# Calculated density and band gap for crystals that contain tin

For 13 crystals that contain tin, we compute the density and band gap with r2SCAN, using the unnamed code, and collect the results in the table below.

\begin{tabular}{lrr}
\hline
crystal & density (g/cm³) & band gap (eV) \\
\hline
Nb3Sn (Pm-3n) & 8.8 & 0.0 \\
SnSe2 (rutile) & 5.5 & 0.0 \\
SnH2 (cubic Laves) & 5.6 & 0.0 \\
SnO2 (Pbcn) & 7.0 & 2.1 \\
Sn3P2 (P-3m1) & 5.7 & 0.0 \\
SnSe (P6/mmm) & 5.8 & 0.0 \\
ZnSnP2 (chalcopyrite) & 4.5 & 1.2 \\
ZrSnO4 (P-4m2) & 6.6 & 2.5 \\
SnO2 (P6\_422) & 3.7 & 2.6 \\
Si2Sn (antifluorite) & 4.2 & 0.0 \\
SnO2 (P4\_2/mnm) & 6.9 & 1.8 \\
NaSnCl3 (cubic perovskite) & 2.4 & 0.9 \\
Mg2Sn (antifluorite) & 3.6 & 0.2 \\
\hline
\end{tabular}

The band gap does not follow the density in any clear way here. The density ranges from 2.4 g/cm³ for NaSnCl3 up to 8.8 g/cm³ for Nb3Sn.